Computed minimum direct gap and longitudinal speed of sound: crystals of four elements

Using VASP with PBEsol, we computed minimum direct gap and longitudinal speed of sound for 7 crystals of four elements. The values follow.

```
crystal	minimum direct gap (eV)	longitudinal speed of sound (km/s)
MgZn2TeS2 (P3m1)	0.46	4.7
MgZn3CdSe5 (Imm2)	1.16	4.2
KNaAl2Te4 (I422)	1.48	3.1
YAl2GaN4 (C2/m)	1.95	8.2
AlGaIn2O6 (R-3)	1.97	6.4
K3Mo2IO7 (P6_3/mmc)	2.81	3.2
Ba2LaNbO6 (C2/m)	3.25	5.4
```

With 8.2 km/s, YAl2GaN4 tops the table in longitudinal speed of sound. At the bottom is KNaAl2Te4, with 3.1 km/s. Across these crystals, the minimum direct gap says little about the longitudinal speed of sound. For the 3 entries that contain aluminium, the mean longitudinal speed of sound comes to 5.9 km/s, compared with 4.4 km/s for the rest.